The table lists the band gaps of 10 crystals of space group P3m1, calculated with LDA in VASP. All structures were relaxed with r2SCAN before these calculations. Mean atomic masses are given for reference and follow from the formulae.

| crystal | mean atomic mass (u) | band gap (eV) |
|---|---|---|
| NbWCN | 76 | 0.00 |
| Si2Ge | 43 | 0.45 |
| La2Y2Al2O9 | 44 | 1.90 |
| Hf5Ge3PbC3 | 113 | 0.00 |
| GaIn3P4 | 67 | 0.32 |
| AlInSbP | 74 | 0.00 |
| Sc3Ga2InN6 | 39 | 0.96 |
| GaIn3As4 | 89 | 0.00 |
| Y3Sc2InP6 | 55 | 0.00 |
| B3AsP2 | 28 | 1.03 |

On the whole, the mean atomic mass falls as the band gap rises. Compare La2Y2Al2O9 with Sc3Ga2InN6: the band gap is 1.90 eV against 0.96 eV, so larger for La2Y2Al2O9, while the mean atomic mass of La2Y2Al2O9 is higher, 44 u against 39 u. Band gaps from LDA typically fall short of measured values.